**Ionisation energy and minimum direct gap of films with (100) faces: calculated values**

In the table, calculated values of the ionisation energy and minimum direct gap are given for 13 films with (100) faces. The calculations were performed with VASP at the LAK level. Prior to these calculations, the structures were relaxed with PBE.

\begin{tabular}{lrrrr}
\hline
crystal & crystal structure & film & ionisation energy (eV) & minimum direct gap (eV) \\
\hline
SiGeO4(100) & C2 & 4.2 Å & 8.6 & 5.1 \\
AlGa2As3(100) & I-4m2 & 10.2 Å & 5.4 & 1.7 \\
CO2(100) & P4\_12\_12 & 8.2 Å & 9.9 & 5.8 \\
ZnSnO3(100) & C2/m & 18.9 Å & 6.4 & 1.2 \\
GeO2(100) & rutile & 9.0 Å & 9.0 & 2.8 \\
Zn3Cd2TeSe4(100) & Imm2 & 6.3 Å & 5.7 & 2.0 \\
TiO2(100) & C2/m & 11.7 Å & 7.9 & 3.5 \\
CaPbO2(100) & Pmma & 7.4 Å & 3.4 & 1.9 \\
AlGaO3(100) & C2/m & 5.9 Å & 7.2 & 3.7 \\
In5Sb3As2(100) & I-4m2 & 6.9 Å & 4.8 & 0.8 \\
Zr3Hf2O10(100) & – & 9 Å, Hf at the surface & 5.5 & 3.8 \\
Y2Si3N4O3(100) & P-42\_1m & 11.5 Å & 4.7 & 2.1 \\
Pb6SeS5(100) & C2/m & 6.4 Å & 4.5 & 0.7 \\
\hline
\end{tabular}

The extremes of the minimum direct gap are given by CO2(100) with 5.8 eV at the upper end and by Pb6SeS5(100) with 0.7 eV at the lower end. The ionisation energy and the minimum direct gap are found to rise together in most cases.

ZnSnO3(100) goes against this: its ionisation energy is higher than that of Y2Si3N4O3(100) (6.4 eV against 4.7 eV), yet its minimum direct gap is smaller (1.2 eV against 2.1 eV). The 9 crystals that contain oxygen have a mean minimum direct gap of 3.3 eV, while the mean for the others is 1.3 eV.